# Density, lattice parameter b and mean nearest-neighbour distance for a set of crystals of space group Pmma

For 6 crystals of space group Pmma we tabulate the density, lattice parameter b and mean nearest-neighbour distance. These are computed results, obtained with SevenNet-0+D3(BJ) using SevenNet. The mean atomic mass is simply read off from the formula of each crystal, not obtained from the calculations.

| crystal | density (g/cm³) | mean atomic mass (u) | b (Å) | mean nearest-neighbour distance (Å) |
|---|---|---|---|---|
| WMoS4 | 6.562 | 68 | 3.16 | 2.4061 |
| CaHfBr6 | 5.259 | 87 | 3.76 | 2.8049 |
| Sc2AlInN4 | 5.439 | 36 | 4.50 | 2.1136 |
| ZrTiO4 | 4.736 | 34 | 3.13 | 2.0181 |
| GaInCu2O4 | 6.208 | 47 | 3.15 | 1.9066 |
| WMoSe4 | 8.207 | 99 | 3.29 | 2.5322 |

As a general trend, a crystal with a larger mean nearest-neighbour distance tends to have a higher mean atomic mass too. Compare CaHfBr6 with WMoSe4. The mean nearest-neighbour distance is 2.8049 Å for CaHfBr6 and 2.5322 Å for WMoSe4, so CaHfBr6 has the larger mean nearest-neighbour distance, but its mean atomic mass is lower: 87 u against 99 u. For the mean nearest-neighbour distance, the extremes are CaHfBr6 (2.8049 Å) and GaInCu2O4 (1.9066 Å), the former being the largest and the latter the smallest.